The table lists the change in volume per atom and distance to the site's neighbours of 11 point defects in crystals that contain germanium, calculated with PBEsol in GPAW 26.7.0.

| crystal | crystal structure | defect | change in volume (%) | mean distance to neighbours (Å) |
|---|---|---|---|---|
| Si5Ge2C | Pmm2 | P-doped, cell of 32 atoms | −1.1 | 2.1291 |
| Si3Ge5 | P3m1 | 5% P | −0.9 | 2.3570 |
| Si2GeC | P3m1 | 11.1% P | −0.8 | 2.2470 |
| Si7Ge | R3 | Al-doped, cell of 32 atoms | 0.2 | 2.4666 |
| Rb2Zn3GeAs4 | C222 | 25% S | 0.3 | 2.5003 |
| Si2Ge3Pb | Cm | 25% Al | 1.1 | 2.4812 |
| SiGe | P-6m2 | 6.25% In | 1.6 | 2.5480 |
| SiGe15 | P3m1 | 2.22% Bi | 1.9 | 2.7124 |
| SiGe3 | P-4m2 | Bi-doped, cell of 32 atoms | 3.3 | 2.7156 |
| Ge7SnC4 | P3m1 | 8.33% P | 3.6 | 2.4816 |
| Ti3NbSi2Ge2 | Pmmm | 25% Sb | 4.2 | 2.8929 |

The largest distance to the site's neighbours in the table is that of Ti3NbSi2Ge2 with 25% Sb, 2.8929 Å, and the smallest is that of P-doped Si5Ge2C, 2.1291 Å. A larger distance to the site's neighbours usually goes together with a larger change in volume per atom in this table. This does not hold for SiGe with 6.25% In and Ge7SnC4 with 8.33% P: SiGe with 6.25% In has the larger distance to the site's neighbours of the two, 2.5480 Å compared with 2.4816 Å, while its change in volume per atom of 1.6 % is smaller than the 3.6 % of Ge7SnC4 with 8.33% P. The distance to the site's neighbours of Si2Ge3Pb with 25% Al is 2.4812 Å and that of Ge7SnC4 with 8.33% P is 2.4816 Å, almost equal. Their changes in volume per atom differ clearly, 1.1 % against 3.6 %.